The following table reports the density, density of states near the Fermi level and volume per atom of 8 crystals of space group Pm-3n. All values were computed at the optB86b-vdW level with VASP.

```json
[
  {"crystal": "Ta", "density (g/cm³)": 16.3, "DOS within 0.2 eV of the Fermi level (states/eV per atom)": 1.001, "volume per atom (Å³)": 18.39},
  {"crystal": "Ta3Au", "density (g/cm³)": 17.4, "DOS within 0.2 eV of the Fermi level (states/eV per atom)": 1.474, "volume per atom (Å³)": 17.66},
  {"crystal": "LiTa3", "density (g/cm³)": 13.4, "DOS within 0.2 eV of the Fermi level (states/eV per atom)": 1.204, "volume per atom (Å³)": 16.98},
  {"crystal": "OsMo3", "density (g/cm³)": 12.9, "DOS within 0.2 eV of the Fermi level (states/eV per atom)": 1.047, "volume per atom (Å³)": 15.35},
  {"crystal": "V3Sn", "density (g/cm³)": 7.5, "DOS within 0.2 eV of the Fermi level (states/eV per atom)": 1.461, "volume per atom (Å³)": 14.93},
  {"crystal": "V", "density (g/cm³)": 6.3, "DOS within 0.2 eV of the Fermi level (states/eV per atom)": 1.371, "volume per atom (Å³)": 13.38},
  {"crystal": "V3Ge", "density (g/cm³)": 7.1, "DOS within 0.2 eV of the Fermi level (states/eV per atom)": 1.476, "volume per atom (Å³)": 13.22},
  {"crystal": "V3Si", "density (g/cm³)": 5.9, "DOS within 0.2 eV of the Fermi level (states/eV per atom)": 1.518, "volume per atom (Å³)": 12.77}
]
```

The data suggest that the volume per atom is generally larger in crystals whose density is higher. Not all crystals follow this pattern. The density is higher for Ta3Au (17.4 g/cm³) than for Ta (16.3 g/cm³), whereas the volume per atom of Ta3Au (17.66 Å³) is smaller than that of Ta (18.39 Å³). The relation used here is that density equals the mean atomic mass divided by the volume per atom. The factor 1.6605 converts this quotient from u/Å³ into g/cm³. Down the group, the volume per atom increases at each step: V3Si 12.77 Å³, V3Ge 13.22 Å³, V3Sn 14.93 Å³. The 3 crystals that contain tantalum have a mean volume per atom of 17.68 Å³, compared with 13.93 Å³ for the remainder. The volume per atom is largest for Ta (18.39 Å³) and smallest for V3Si (12.77 Å³).